The table below lists the lattice parameter a and formation energy of 7 crystals of space group R-3m that contain nitrogen, as calculated with LDA in the unnamed plane-wave code. Of the quantities listed, only the mean atomic mass is independent of the calculations, since it is fixed by the formula.

```
crystal   a (Å)  mean atomic mass (u)  formation energy (eV/atom)
LaY4N5    3.456                    56                      -1.921
GeSnN2    3.265                    55                       0.320
Y2ScInN4  3.327                    49                      -1.565
Y2ScGaN4  3.263                    44                      -1.599
Sc3In2N5  3.204                    43                      -1.336
Y2ScAlN4  3.225                    38                      -1.843
Sc3Ga2N5  3.090                    34                      -1.479
```

At the extremes of the table are LaY4N5, whose lattice parameter a of 3.456 Å is the largest lattice parameter a listed, and Sc3Ga2N5, whose lattice parameter a of 3.090 Å is the smallest lattice parameter a. The mean atomic mass and the lattice parameter a rise together in most cases, though not in every pair of crystals.

GeSnN2 departs from this trend. Its mean atomic mass is higher than that of Y2ScInN4 (55 u against 49 u), yet its lattice parameter a is smaller (3.265 Å against 3.327 Å). A regular increase in the lattice parameter a is seen when a single element is replaced by heavier members of its group: Y2ScAlN4 3.225 Å, Y2ScGaN4 3.263 Å, Y2ScInN4 3.327 Å. Separating out the 4 crystals that contain yttrium gives a mean lattice parameter a of 3.318 Å for this group and 3.186 Å for the others.